Crystals of space group Immm and their calculated transverse speed of sound, Poisson's ratio and longitudinal speed of sound

The table below lists the transverse speed of sound, Poisson's ratio and longitudinal speed of sound of 10 crystals of space group Immm, all of which were calculated with HSE06 in the unnamed code.

| crystal | transverse speed of sound (km/s) | Poisson's ratio | longitudinal speed of sound (km/s) |
|---|---|---|---|
| Nb2NiSi2 | 4.42 | 0.2391 | 7.54 |
| Hf3TiO8 | 3.68 | 0.2907 | 6.77 |
| VMo3 | 3.52 | 0.3104 | 6.71 |
| VNi2 | 3.27 | 0.3303 | 6.49 |
| NbMo3 | 3.40 | 0.3085 | 6.46 |
| La2TaN3O | 3.54 | 0.2725 | 6.33 |
| Nb2PtSi2 | 3.49 | 0.2790 | 6.31 |
| Y2TaP3O | 3.20 | 0.2932 | 5.92 |
| VPt2 | 2.67 | 0.3088 | 5.07 |
| Mg3Te2Se | 2.78 | 0.2284 | 4.69 |

Of all the entries, Nb2NiSi2 shows the highest longitudinal speed of sound, namely 7.54 km/s, and Mg3Te2Se the lowest, namely 4.69 km/s. Looking across the table, the transverse speed of sound and the longitudinal speed of sound mostly move together, so that a higher transverse speed of sound usually comes with a higher longitudinal speed of sound.

Against this trend, La2TaN3O combines a higher transverse speed of sound than VNi2 (3.54 km/s versus 3.27 km/s) with a longitudinal speed of sound that is lower (6.33 km/s versus 6.49 km/s). Taking the mean longitudinal speed of sound separately, we obtain 6.77 km/s for the 3 crystals that contain niobium and 6.00 km/s for all others.